**Minimum direct gaps across crystals that contain germanium**

Below are 17 crystals that contain germanium with their minimum direct gaps, calculated with LDA using Quantum ESPRESSO. The crystal structures were relaxed beforehand with PBE. No calculation was needed for the mean atomic mass. It is fixed by each formula.

```
crystal                mean atomic mass (u)  minimum direct gap (eV)
Si5GeN8 (R-3m)                        23.22                     2.19
Si5GeN8 (I-4)                         23.22                     3.60
TiSi2GeN4O2 (P1)                      26.47                     2.57
SiGeO4 (P2_1/c)                       27.45                     2.62
GeO2 (Pbcn)                           34.88                     1.42
GeO2 (P4_32_12)                       34.88                     2.95
Y2SiGeO7 (Cm)                         35.50                     4.21
ZrGe3O8 (Amm2)                        36.43                     2.00
LiAgGeO3 (Pmm2)                       39.24                     0.99
In2SiGeO7 (Cm)                        40.21                     2.12
GeSn3O8 (P2/m)                        46.40                     0.50
Zr2HfGeO8 (P-4m2)                     46.80                     0.93
ZrHfGeSnO8 (I-4)                      49.09                     3.27
Y2HfGeO7 (Cm)                         49.18                     4.13
HfGeO4 (P2_1)                         52.52                     4.42
Ge6Te3Se2S (C2)                       84.05                     0.21
ZrPtGe (half-Heusler)                119.64                     1.59
```

The range of minimum direct gap runs from 0.21 eV for Ge6Te3Se2S up to 4.42 eV for HfGeO4. In this set, the mean atomic mass and the minimum direct gap seem to vary independently of each other.